Calculated band gaps of crystals that contain oxygen

Listed: 12 crystals that contain oxygen, with their band gaps from HSE03 calculations in VASP. Structural relaxation was done separately, with LDA. The column of mean atomic mass is derived from the formula alone.

\begin{tabular}{lrr}
\hline
crystal & band gap (eV) & mean atomic mass (u) \\
\hline
Li2O (Pn-3m) & 4.125 & 10 \\
SiO2 (P6\_222) & 7.224 & 20 \\
ScNbO4 (P2/c) & 4.967 & 34 \\
TiSnO4 (I-4m2) & 3.781 & 38 \\
LaAlO3 (R-3) & 5.493 & 43 \\
HfTiO4 (I-4m2) & 3.593 & 48 \\
LuNbO4 (P-4m2) & 2.974 & 55 \\
CeO2 (fluorite) & 3.415 & 57 \\
PbTiO3 (P4mm) & 2.532 & 61 \\
HfO2 (I4\_1/amd) & 5.865 & 70 \\
Ag2O (Pn-3m) & 1.056 & 77 \\
In2O (Pn-3m) & 0.000 & 82 \\
\hline
\end{tabular}

Range of the band gap: from 0.000 eV for In2O to 7.224 eV for SiO2. The band gap tends to be smaller where the mean atomic mass is higher. HfO2 and TiSnO4 go against this. HfO2 has the higher mean atomic mass (70 u against 38 u), yet its band gap is larger: 5.865 eV against 3.781 eV.